# Selected crystals that contain arsenic and their calculated net spin moment per atom and density of states near the Fermi level

The table below lists the net spin moment per atom and density of states near the Fermi level of 11 crystals that contain arsenic. All values were calculated with LDA in GPAW. Prior to these calculations, the structures were relaxed with PBEsol.

| crystal | net moment per atom (μB) | DOS within 0.2 eV of the Fermi level (states/eV per atom) |
|---|---|---|
| CoRhAs (P-62m) | 0.351 | 1.3 |
| Fe2As (P4/nmm) | 0.984 | 1.1 |
| Cr2GaAs (P2_1) | 0.162 | 1.1 |
| Ti3Mn3InAs (Amm2) | 0.543 | 0.9 |
| MnAs (NiAs type) | 1.115 | 0.8 |
| MnRuAs (P-62m) | 1.248 | 0.7 |
| Cr2Cu2AsP (P4mm) | 0.023 | 0.6 |
| CrW2As2C (Amm2) | 0.074 | 0.6 |
| BaMn2As2 (I4/mmm) | 0.000 | 0.4 |
| Mn2Cu2AsP (P4mm) | 0.005 | 0.4 |
| Cs4VGaAs4 (I222) | 0.008 | 0.2 |

The largest net spin moment per atom in the table belongs to MnRuAs, with 1.248 μB. The smallest net spin moment per atom is that of BaMn2As2, with 0.000 μB. As a rule, though with some deviations, the crystals whose net spin moment per atom is larger are also those whose density of states near the Fermi level is higher. A counterexample is provided by MnRuAs and CoRhAs. With a net spin moment per atom of 1.248 μB, MnRuAs exceeds the 0.351 μB of CoRhAs in this respect, yet its density of states near the Fermi level is lower: 0.7 states/eV per atom, as opposed to 1.3 states/eV per atom for CoRhAs. On average, the net spin moment per atom is 0.086 μB for the 3 crystals that contain chromium and 0.532 μB for the others.

These calculations make no statement about whether the crystals can all be obtained, and certain of them are known only as computed structures.